## Table of effective electron mass and lattice parameter c for crystals of space group R3c that contain oxygen

For 12 crystals of space group R3c that contain oxygen, effective electron mass and lattice parameter c were calculated with r2SCAN using VASP. The results are listed below.

```
crystal   electron mass (mₑ)  c (Å)
ZnGeO3                 0.250  13.06
MnGeO3                 0.257  12.98
NiSnO3                 0.291  14.00
AlInO3                 0.313  13.31
HfZnO3                 0.410  14.29
LuAlO3                 0.414  12.68
YGaO3                  0.465  13.32
Ag3SeNO3               0.466  11.56
Ag3PO3                 0.471  10.29
LiBiO3                 0.491  14.27
NbCuO3                 0.937  14.24
Ag3AsO3                1.013  10.57
```

Ag3AsO3 has the largest effective electron mass, 1.013 mₑ, and ZnGeO3 the smallest, 0.250 mₑ. In this table, lattice parameter c and effective electron mass show no clear relation. Averaged over the 3 crystals that contain silver, effective electron mass is 0.650 mₑ. Over the other crystals it is 0.425 mₑ.